This table covers 12 point defects in crystals that contain molybdenum. Their distance to the site's neighbours and change in volume per atom were obtained from calculations with MACE-MPA-0 in MACE.

| crystal | crystal structure | defect | mean distance to neighbours (Å) | change in volume (%) |
|---|---|---|---|---|
| Mo6SnS8 | R-3 | 6.25% Se | 2.51 | 0.7 |
| TiAl4Mo | Amm2 | 25% W, −1% biaxial strain in the (010) plane | 2.80 | −0.2 |
| Ti2MoSi2 | P4/mbm | Cr-doped, cell of 30 atoms | 2.52 | −0.1 |
| AlMoB | Cmcm | 25% Ga | 2.39 | 0.2 |
| MoP2 | Cmc2_1 | 25% Ag | 2.64 | 5.7 |
| TaWMo2P4 | Amm2 | 25% S | 2.49 | 0.2 |
| Ti2Mo5 | Fmmm | 5% Ta | 2.78 | 0.6 |
| NbMoN2 | P-6m2 | Ti-doped, cell of 36 atoms | 2.20 | 0.1 |
| Ir3Mo | P6_3/mmc | 16.7% Nb | 2.76 | 0.7 |
| TaV4Mo | F-43m | Nb-doped, cell of 24 atoms | 2.56 | 1.4 |
| Mo3Si | Pm-3n | 8.33% W | 2.86 | 0.0 |
| W2MoSi6 | C222 | Re-doped, cell of 36 atoms | 2.62 | −0.2 |

In these crystals, the distance to the site's neighbours and the change in volume per atom do not appear to be related in any clear way. Among the crystals listed, Mo3Si with 8.33% W has the largest distance to the site's neighbours, at 2.86 Å, and Ti-doped NbMoN2 the smallest distance to the site's neighbours, at 2.20 Å.